Crystals of three elements: calculated effective hole mass and minimum optical phonon frequency

For 11 crystals of three elements, the table reports effective hole mass and minimum optical phonon frequency. All entries come from AM05 calculations run in SIESTA.

| crystal | structure | hole mass (mₑ) | min. optical phonon at Γ (cm⁻¹) |
|---|---|---|---|
| CdSiAs2 | I-42d | 0.11 | 47 |
| ZnCdTe2 | P-4m2 | 0.17 | 49 |
| MgHgS2 | R3m | 0.30 | 49 |
| Ca3BiCl3 | Pm-3m | 0.32 | 35 |
| InBN2 | P3m1 | 0.37 | 185 |
| Sc2SeO2 | I4/mmm | 0.47 | 28 |
| VCoSi | half-Heusler | 0.68 | 313 |
| ScBN2 | P3m1 | 0.96 | 193 |
| CuAgCl2 | P3m1 | 1.10 | 22 |
| TlCu2Br3 | Cmcm | 1.23 | 21 |
| Li2SiN2 | I4/mmm | 1.35 | 220 |

Here, minimum optical phonon frequency and effective hole mass show no consistent connection. The 3 crystals that contain nitrogen have a mean minimum optical phonon frequency of 199 cm⁻¹, the others one of 70 cm⁻¹. Among all entries, VCoSi shows the highest minimum optical phonon frequency (313 cm⁻¹) and TlCu2Br3 the lowest (21 cm⁻¹).